# Results: net spin moment per atom and mean nearest-neighbour distance for crystals of space group I4/mmm

For 8 crystals of space group I4/mmm I calculated the net spin moment per atom and mean nearest-neighbour distance with PBE, using Quantum ESPRESSO 7.5. The results are in the table. The mean atomic mass column comes straight from the formula, not from the calculations.

| crystal | net moment per atom (μB) | mean atomic mass (u) | mean nearest-neighbour distance (Å) |
|---|---|---|---|
| Ba2Tl2CuO6 | 0.001 | 77 | 2.1447 |
| Ni3Pt2 | 0.523 | 113 | 2.5333 |
| SrMnSn2 | 0.841 | 95 | 2.9959 |
| Co2Cu | 1.084 | 60 | 2.4482 |
| Fe2Au3 | 1.206 | 141 | 2.7440 |
| Co2Pd | 1.293 | 75 | 2.4974 |
| Fe2NiO3 | 1.432 | 36 | 2.0770 |
| CaMn2Pb2 | 1.481 | 113 | 2.9177 |

CaMn2Pb2 has the largest net spin moment per atom in the table, 1.481 μB, and Ba2Tl2CuO6 has the smallest net spin moment per atom, 0.001 μB. In this set, knowing the net spin moment per atom of a crystal tells me little about its mean atomic mass.